I ran 12 crystals of space group P6/mmm through GPAW at the PBEsol level. The table gives their formation energies. The mean atomic mass isn't a calculated result. It follows from the formula.

```
crystal      formation energy (eV/atom)  mean atomic mass (u)
ZnN2                             0.2877                  31.1
CaMg9Co2                         0.1007                  31.4
CuSn                             0.0269                  91.1
HfMn6Sn6                        -0.1123                  93.9
LuMn6Sn6                        -0.1678                  93.6
BaHfAl6Ni4                      -0.3615                  59.4
TiCo6Ge6                        -0.3735                  64.4
HfCo6Ge6                        -0.3943                  74.5
ZrCo6Ge6                        -0.4198                  67.7
Ce2Pt3Ru3B4                     -0.5220                 101.0
YAl3Ni2                         -0.6710                  47.9
CaW6O18                         -2.2617                  57.2
```

For formation energy, ZnN2 is at the top with 0.2877 eV/atom. CaW6O18 is at the bottom with -2.2617 eV/atom. Mean atomic mass and formation energy don't seem related here. Neither one tells you much about the other. The series TiCo6Ge6 -0.3735 eV/atom, ZrCo6Ge6 -0.4198 eV/atom, HfCo6Ge6 -0.3943 eV/atom changes just one element, down a group. Here the formation energy neither rises nor falls steadily.